Calculations with r2SCAN in VASP gave the density, volume per atom, density of states near the Fermi level and c-axis Drude plasma energy of 11 crystals of space group I4/mmm shown in the table.

```
crystal   density (g/cm³)  volume per atom (Å³)  DOS within 0.2 eV of the Fermi level (states/eV per atom)  c-axis Drude plasma energy (eV)
LaO2                6.954                 13.60                                                       0.40                            8.499
YC2                 4.488                 13.93                                                       0.24                            8.049
LaC2                5.281                 17.08                                                       0.32                            6.593
Sc2BC2              3.478                 11.91                                                       0.35                            5.205
W2Ge3              12.839                 15.15                                                       0.49                            4.865
TaPd2              13.756                 15.85                                                       0.43                            4.170
TiGa2               6.485                 15.99                                                       0.58                            4.125
ZrNb2CN2            7.671                 11.44                                                       0.38                            3.900
NbRu2              10.780                 15.15                                                       0.76                            3.718
CsS2                3.066                 35.57                                                       1.47                            3.281
Pd2W               14.508                 15.13                                                       0.65                            2.014
```

C-axis Drude plasma energy: maximum 8.499 eV for LaO2, minimum 2.014 eV for Pd2W. A higher density of states near the Fermi level mostly goes with a lower c-axis Drude plasma energy. One exception: density of states near the Fermi level is 0.49 states/eV per atom for W2Ge3 and 0.38 states/eV per atom for ZrNb2CN2, while c-axis Drude plasma energy is 4.865 eV for W2Ge3 and 3.900 eV for ZrNb2CN2, so the c-axis Drude plasma energy of W2Ge3 is higher despite its higher density of states near the Fermi level. The tendency also fails for LaO2 relative to LaC2. With density of states near the Fermi level values of 0.40 states/eV per atom and 0.32 states/eV per atom, LaO2 has the higher density of states near the Fermi level, whereas its c-axis Drude plasma energy of 8.499 eV is higher than the value of 6.593 eV for LaC2.